This table lists the maximum atomic spin moment and density of states near the Fermi level of 6 films with (110) faces. All values were calculated with PBE in FLEUR MaX-R8.1. All structures had already been relaxed with PBEsol. The calculations here used those structures.

```
crystal         crystal structure                     film  max. spin moment of an atom (μB)  DOS within 0.2 eV of the Fermi level (states/eV per atom)
Mn2NiPd(110)                    –   8 Å, Mn at the surface                              3.77                                                      0.555
MnNi(110)               CsCl type                    6.1 Å                              3.57                                                      0.780
HfFeCo2(110)                    –   9 Å, Fe at the surface                              2.94                                                      0.846
FeNi(110)                  P4/mmm                    8.7 Å                              2.92                                                      0.852
Fe3Si(110)                  Fm-3m                    7.8 Å                              2.60                                                      0.887
Al3Co5Pt2(110)                  –  10 Å, Pt at the surface                              1.42                                                      0.923
```

Start with the extremes. Al3Co5Pt2(110) has the highest density of states near the Fermi level in the table, at 0.923 states/eV per atom. Mn2NiPd(110) has the lowest, at 0.555 states/eV per atom. In this table, ranking by density of states near the Fermi level gives the reverse of the ranking by maximum atomic spin moment. No crystal is out of place.